Listed below are the volume per atom, density and formation energy of 13 crystals of space group P3m1. The numbers come from calculations with MACE-MPA-0 as the method and MACE as the code. Unlike the other columns, the mean atomic mass needs no calculation. It is fixed by the chemical formula.

```
crystal      mean atomic mass (u)  volume per atom (Å³)  density (g/cm³)  formation energy (eV/atom)
GdYO3                       58.83                  14.1              6.9                      −3.616
BaSr2Ti3O9                  40.01                  12.7              5.2                      −3.270
TiSi3O8                     21.68                  19.0              1.9                      −2.982
ScInO3                      41.55                  12.2              5.7                      −2.588
Ti2Mo2CN3                   42.71                  10.1              7.0                      −0.755
Al6CoNiRu                   42.29                  15.7              4.5                      −0.361
NbCrCN                      42.73                   9.7              7.3                      −0.360
Mg3SiSe                     35.99                  22.6              2.6                      −0.326
CoAg5Pd3Sn3                106.14                  17.7              9.9                      −0.104
AlInSbN                     69.39                  22.3              5.2                      −0.070
Ni4Ag5Sn3                   94.19                  16.5              9.5                       0.039
NiIrRu2                    113.26                  13.4             14.1                       0.053
Si3C13                      15.02                   7.4              3.4                       0.291
```

As a rule, where the density is higher, the mean atomic mass is higher too. Ti2Mo2CN3 and AlInSbN go against this tendency: Ti2Mo2CN3 has the higher density (7.0 g/cm³ against 5.2 g/cm³), yet its mean atomic mass is lower, 42.71 u against 69.39 u.

Density is the mean atomic mass divided by the volume per atom. For AlInSbN the heavier atoms are outweighed by the larger volume, 22.3 Å³ compared with 10.1 Å³ for Ti2Mo2CN3, so AlInSbN ends up less dense. The density spans from 1.9 g/cm³ for TiSi3O8 to 14.1 g/cm³ for NiIrRu2.